### Sheets that contain tellurium: calculated mean nearest-neighbour distance and interlayer binding energy

For 16 sheets that contain tellurium we calculated the mean nearest-neighbour distance and interlayer binding energy with PBE+D3(BJ), using GPAW. The results are collected in the table below.

```
crystal                                 form  mean nearest-neighbour distance (Å)  binding energy of the two layers (J/m²)
WTeSe                    parallel, Se over W                                2.603                                    0.587
HfTeS              parallel, S over a hollow                                2.666                                    0.385
ScSbTe2Se               parallel, Te over Se                                2.874                                    0.447
Tl2GePbTe2           turned 180°, Te over Te                                2.813                                    0.209
MoTeS                    parallel, Te over S                                2.515                                    0.376
ZnSnTe2        turned 180°, Te over a hollow                                2.707                                    0.356
ZrTeSe                  parallel, Te over Se                                2.762                                    0.297
Ge2P2Te                turned 180°, P over P                                2.384                                    1.230
Pt2TeS                   parallel, S over Te                                2.470                                    0.588
WTeS                   turned 180°, S over W                                2.523                                    0.600
TiTe2       turned 180°, Te over a deeper Te                                2.751                                    0.549
GaInTeSe                parallel, Te over In                                2.643                                    0.302
Bi2TeSe2                parallel, Se over Bi                                2.939                                    0.340
ScBiTeSe2               parallel, Te over Sc                                2.825                                    0.378
Bi2Te3               turned 180°, Te over Te                                3.089                                    0.223
PtTeSe                  parallel, Te over Te                                2.599                                    0.721
```

Of the crystals listed, Bi2Te3 has the largest mean nearest-neighbour distance (3.089 Å) and Ge2P2Te has the smallest mean nearest-neighbour distance (2.384 Å). The table shows an inverse tendency between mean nearest-neighbour distance and interlayer binding energy. A larger mean nearest-neighbour distance mostly comes with a lower interlayer binding energy. When ScSbTe2Se and GaInTeSe are compared, the tendency is reversed: ScSbTe2Se has the larger mean nearest-neighbour distance, 2.874 Å against 2.643 Å, yet its interlayer binding energy is higher, 0.447 J/m² against 0.302 J/m².